**Table of crystals of space group P4/mmm with effective electron masses**

This table holds effective electron masses of 10 crystals of space group P4/mmm. None of it is measured. I calculated everything with MS2 in VASP 6.6.1. The structures were relaxed beforehand with PBEsol. The mean atomic mass is not a calculated result. It follows from the formula. Not all of these crystals are known to be makeable. Some are only hypothetical, and calculations like these do not settle the question.

| crystal | mean atomic mass (u) | electron mass (mₑ) |
|---|---|---|
| BaHf2PbO6 | 79.75 | 0.800 |
| Ba2HfTiO6 | 59.70 | 0.639 |
| Sr2HfTiO6 | 49.76 | 0.632 |
| BaSrZr2O6 | 50.34 | 0.500 |
| BaCaHf2O6 | 63.04 | 0.473 |
| BaSrHf2O6 | 67.79 | 0.464 |
| Ba2ZrSnO6 | 58.06 | 0.318 |
| Sr2TiPbO6 | 52.63 | 0.308 |
| Mg2HfTiO6 | 37.10 | 0.282 |
| HfTiPb2O6 | 73.68 | 0.262 |

The mean atomic mass does not track the effective electron mass here, as far as I can see. BaHf2PbO6 has the largest effective electron mass in the table, 0.800 mₑ. HfTiPb2O6 has the smallest, 0.262 mₑ.